**Results for crystals that contain chlorine: Young's modulus, longitudinal speed of sound and mean nearest-neighbour distance**

The values of Young's modulus, longitudinal speed of sound and mean nearest-neighbour distance shown here for 13 crystals that contain chlorine were obtained from calculations with PET-OMAD-S, run in UPET.

```json
[
  {"crystal": "Cd2AgCCl (Imma)", "Young's modulus (GPa)": 73, "longitudinal speed of sound (km/s)": 4.1, "mean nearest-neighbour distance (Å)": 2.41},
  {"crystal": "Ca6SbPCl6 (P4/mmm)", "Young's modulus (GPa)": 62, "longitudinal speed of sound (km/s)": 5.2, "mean nearest-neighbour distance (Å)": 2.82},
  {"crystal": "Ba2NCl (R-3m)", "Young's modulus (GPa)": 47, "longitudinal speed of sound (km/s)": 3.6, "mean nearest-neighbour distance (Å)": 2.90},
  {"crystal": "Cu2ICl (P-4m2)", "Young's modulus (GPa)": 38, "longitudinal speed of sound (km/s)": 3.6, "mean nearest-neighbour distance (Å)": 2.39},
  {"crystal": "BaSr3Cl8 (Pm-3m)", "Young's modulus (GPa)": 35, "longitudinal speed of sound (km/s)": 4.0, "mean nearest-neighbour distance (Å)": 3.02},
  {"crystal": "CaCl2 (Pbcn)", "Young's modulus (GPa)": 27, "longitudinal speed of sound (km/s)": 4.4, "mean nearest-neighbour distance (Å)": 2.71},
  {"crystal": "Cs3Br2Cl (P-3m1)", "Young's modulus (GPa)": 23, "longitudinal speed of sound (km/s)": 2.5, "mean nearest-neighbour distance (Å)": 3.60},
  {"crystal": "Cs2BrCl (Heusler)", "Young's modulus (GPa)": 23, "longitudinal speed of sound (km/s)": 2.5, "mean nearest-neighbour distance (Å)": 3.60},
  {"crystal": "K2PtCl4 (P4/mmm)", "Young's modulus (GPa)": 22, "longitudinal speed of sound (km/s)": 2.7, "mean nearest-neighbour distance (Å)": 2.56},
  {"crystal": "InCl (Cmcm)", "Young's modulus (GPa)": 21, "longitudinal speed of sound (km/s)": 2.7, "mean nearest-neighbour distance (Å)": 2.83},
  {"crystal": "Ca6Bi3Br2Cl (P31m)", "Young's modulus (GPa)": 19, "longitudinal speed of sound (km/s)": 2.9, "mean nearest-neighbour distance (Å)": 2.94},
  {"crystal": "Cs2Au2Br3Cl3 (Fmm2)", "Young's modulus (GPa)": 17, "longitudinal speed of sound (km/s)": 2.1, "mean nearest-neighbour distance (Å)": 2.66},
  {"crystal": "Cs2BrCl (R-3m)", "Young's modulus (GPa)": 16, "longitudinal speed of sound (km/s)": 2.4, "mean nearest-neighbour distance (Å)": 3.49}
]
```

- As a rule, though not without exceptions, the Young's modulus is higher for crystals whose longitudinal speed of sound is higher.
- The comparison of Ca6Bi3Br2Cl with Cs3Br2Cl runs against the tendency: the longitudinal speed of sound of Ca6Bi3Br2Cl is higher (2.9 km/s against 2.5 km/s), whereas its Young's modulus is lower (19 GPa against 23 GPa).
- Among these crystals, Ca6SbPCl6 has the highest longitudinal speed of sound, 5.2 km/s, and Cs2Au2Br3Cl3 has the lowest, 2.1 km/s.
- Among the 4 crystals that contain caesium, the longitudinal speed of sound averages 2.4 km/s. For the remaining crystals, the average is 3.7 km/s.